The table below lists the bulk modulus, density, Poisson's ratio and Young's modulus of 6 crystals that contain thallium, all of which were calculated with PBE+D3(BJ) in the unnamed plane-wave code.

```
crystal             bulk modulus (GPa)  density (g/cm³)  Poisson's ratio  Young's modulus (GPa)
GaTlS2 (P-6m2)                   30.14             5.72            0.269                  41.80
Al3Tl3TeSe5 (Cm)                 25.47             5.92            0.264                  36.12
Al2GaTl3TeSe5 (Cm)               26.00             6.14            0.263                  36.90
AlGa2Tl3TeSe5 (Cm)               26.52             6.35            0.262                  37.94
GaTlTeSe (P-6m2)                 26.18             6.55            0.280                  34.53
LuTlAsCl (R3m)                   23.62             7.25            0.260                  33.99
```

As a rule, though not without exceptions, the crystals with a higher Young's modulus are those with a lower density. One pair that departs from this trend is AlGa2Tl3TeSe5 and Al3Tl3TeSe5. Although the Young's modulus of AlGa2Tl3TeSe5 is higher (37.94 GPa compared with 36.12 GPa), its density of 6.35 g/cm³ is higher than the 5.92 g/cm³ found for Al3Tl3TeSe5. The density spans a range from 5.72 g/cm³ for GaTlS2 up to 7.25 g/cm³ for LuTlAsCl.